### Calculated maximum atomic spin moment and band gap on the k-point mesh for crystals that contain fluorine

For 10 crystals that contain fluorine, maximum atomic spin moment and band gap on the k-point mesh were calculated with r2SCAN using VASP. The results are given below. The crystal structures were relaxed beforehand with PBE+U. Gaps under 0.1 eV are given as zero. The mean atomic mass is not a calculated result. It follows directly from the chemical formula.

\begin{tabular}{lrrrr}
\hline
crystal & structure & mean atomic mass (u) & max. spin moment of an atom (μB) & gap on the k-point mesh (eV) \\
\hline
NiAgRhF6 & P4\_2nm & 42.6 & 1.8 & 1.04 \\
K3Fe2F9 & P-62c & 28.6 & 4.2 & 2.74 \\
SrCaCr2F10 & I4/mmm & 30.1 & 2.9 & 0.87 \\
KV2F7 & Cmmm & 27.4 & 1.9 & 1.50 \\
Ba2MnOF6 & Cc & 46.0 & 2.8 & 1.13 \\
Li2CoOF2 & P4/nmm & 21.1 & 2.7 & 0.19 \\
SrV2TlF11 & I4/m & 40.2 & 1.0 & 1.13 \\
LiFeOF2 & C2/c & 23.4 & 4.2 & 1.59 \\
Mn3SbF12 & Im-3m & 32.2 & 4.4 & 0.00 \\
Na2MnZnF6 & P4/mmm & 28.0 & 4.6 & 1.71 \\
\hline
\end{tabular}

The largest band gap on the k-point mesh in the table belongs to K3Fe2F9 (2.74 eV), the smallest to Mn3SbF12 (0.00 eV). The values of maximum atomic spin moment and band gap on the k-point mesh in the table are not related in a clear way.